We begin with a table of 13 sheets that contain copper. It shows the layer spacing and mean nearest-neighbour distance of each crystal, calculated in GPAW with PBE+D3(BJ).

| crystal | form | layer spacing (Å) | mean nearest-neighbour distance (Å) |
|---|---|---|---|
| CuAgF4 | 2 layers | 3.0660 | 1.906 |
| LiCuBr2 | 4 layers | 5.2166 | 2.491 |
| Cu2TeS | 2 layers | 5.5541 | 2.380 |
| CuBrCl | 5 layers | 5.7361 | 2.332 |
| CuCl | 3 layers | 5.7549 | 2.165 |
| CuCl2 | 2 layers | 5.7668 | 2.291 |
| CuAgI2 | 2 layers | 6.2139 | 2.713 |
| CuSe | 2 layers | 6.3739 | 2.412 |
| AlCuI4 | 3 layers | 6.6265 | 2.752 |
| GaCuI4 | 3 layers | 6.6522 | 2.785 |
| CuTe | 3 layers | 6.7795 | 2.588 |
| Cu3Bi2 | 2 layers | 7.2125 | 2.551 |
| GaCuSb2Se5 | 2 layers | 15.3692 | 2.691 |

The table suggests a connection between layer spacing and mean nearest-neighbour distance. Crystals with a larger layer spacing usually show a larger mean nearest-neighbour distance as well. The trend does not hold for CuCl2 and LiCuBr2. Although the layer spacing of CuCl2 is larger (5.7668 Å compared with 5.2166 Å), its mean nearest-neighbour distance of 2.291 Å is smaller than the 2.491 Å of LiCuBr2. The same kind of deviation appears for Cu3Bi2 and CuAgI2. The layer spacing is larger for Cu3Bi2 (7.2125 Å) than for CuAgI2 (6.2139 Å), and yet Cu3Bi2 has the smaller mean nearest-neighbour distance, 2.551 Å compared with 2.713 Å.